Below are 10 crystals that contain lithium with their mean nearest-neighbour distance and band gap. All values were calculated with r2SCAN in VASP.

```
crystal     structure  mean nearest-neighbour distance (Å)  band gap (eV)
LiCuH2         P4/mmm                                1.810           0.00
LiZn             Cmmm                                2.602           0.00
Ba2Li2CS        P-6m2                                2.610           0.70
Li3Au           Fm-3m                                2.696           0.00
Cs2LiBiCl6      Fm-3m                                2.834           4.06
Li2MgTl       Heusler                                2.892           0.00
LiCdAuSn        F-43m                                2.922           0.00
Cs2LiLaBr6      Fm-3m                                3.006           4.44
NaLi2Pb       Heusler                                3.020           0.00
LiLaBi2        P4/nmm                                3.083           0.00
```

I can't see any clear relation between mean nearest-neighbour distance and band gap in this table. Although Cs2LiLaBr6 and NaLi2Pb share nearly the same mean nearest-neighbour distance, 3.006 Å against 3.020 Å, the band gap of Cs2LiLaBr6 is 4.44 eV and that of NaLi2Pb is 0.00 eV, a clear difference. LiLaBi2 has the largest mean nearest-neighbour distance in the table, at 3.083 Å, and LiCuH2 the smallest, at 1.810 Å.